## Computed band gaps for crystals of space group P-6m2

For this table we took 7 crystals of space group P-6m2 and ran PBEsol calculations in GPAW 26.7.0 to get their band gaps. The geometries came from an earlier relaxation with rev-vdW-DF2. Unlike the other columns, the mean atomic mass needed no calculation, since the formula fixed it.

| crystal | mean atomic mass (u) | band gap (eV) |
|---|---|---|
| ReTeS | 115 | 0.00 |
| TaWTe4 | 146 | 0.00 |
| ReTeSe | 131 | 0.00 |
| ZnPbSe2 | 108 | 0.24 |
| In2PCl | 74 | 0.54 |
| WTeSe | 130 | 0.64 |
| W3MoTe8 | 139 | 0.72 |

Here mean atomic mass did not follow band gap in either direction in any clear way.